This table holds calculated volumes per atom for 14 crystals that contain copper. The method is r2SCAN, the program VASP. The mean atomic mass needs no calculation beyond the formula.

| crystal | mean atomic mass (u) | volume per atom (Å³) |
|---|---|---|
| GaCuSe2 (P4/mmm) | 73 | 18.3 |
| CuO2 (fluorite) | 32 | 9.4 |
| Cu2ZnSnSe4 (I-4) | 78 | 23.1 |
| BeCu2SiS4 (I-42m) | 37 | 16.6 |
| CuI (Cm) | 95 | 23.3 |
| AlCu2 (fluorite) | 51 | 14.9 |
| Cu2O (Pn-3m) | 48 | 12.9 |
| BaCu (rock salt) | 100 | 36.2 |
| Al3Cu (P4mm) | 36 | 14.7 |
| CuPb (WC type) | 135 | 21.6 |
| CuF (wurtzite) | 41 | 11.3 |
| GaCuSe2 (P-4m2) | 73 | 21.8 |
| CuO (Cc) | 40 | 10.2 |
| BeCu2SnS4 (I-4) | 48 | 18.4 |

In most cases, the crystals with the larger volume per atom also have the higher mean atomic mass. Compare BeCu2SiS4 with Cu2O: volume per atom 16.6 Å³ against 12.9 Å³, mean atomic mass 37 u against 48 u. The volume per atom of BeCu2SiS4 is larger, and still its mean atomic mass is lower. Cu2ZnSnSe4 is a further exception: its volume per atom is larger than that of CuPb (23.1 Å³ against 21.6 Å³), yet its mean atomic mass is lower (78 u against 135 u). Of all entries, BaCu has the largest volume per atom (36.2 Å³) and CuO2 the smallest (9.4 Å³). Calculations of this kind do not show whether all these crystals can be made. Some exist only on paper.